## Calculated values: elastic constant C11 and bulk modulus of crystals that contain titanium

Listed below are the elastic constant C11 and bulk modulus of 12 crystals that contain titanium. All values were calculated with optB88-vdW in SIESTA.

```
crystal       structure  C11 (GPa)  bulk modulus (GPa)
TiPt3        Cu3Au type        337               237.2
TiCo2Sn         Heusler        248               176.5
TiPd3        Cu3Au type        268               186.2
TiZn3        Cu3Au type        135               101.2
Ti2Co      antifluorite        225               138.9
TiN           rock salt        600               287.9
Ba2TiPbO6         Fm-3m        244               130.7
TiMnCo2         Heusler        239               171.3
TiRu          CsCl type        419               221.3
ZrTiN2           P4/mmm        463               256.2
TiS2             P6_3mc        142                43.6
TiO2           P4_2/mnm        261               219.4
```

A higher elastic constant C11 mostly goes with a higher bulk modulus. One exception is TiPd3, whose elastic constant C11 (268 GPa) is higher than that of TiO2 (261 GPa) while its bulk modulus (186.2 GPa) is lower than that of TiO2 (219.4 GPa).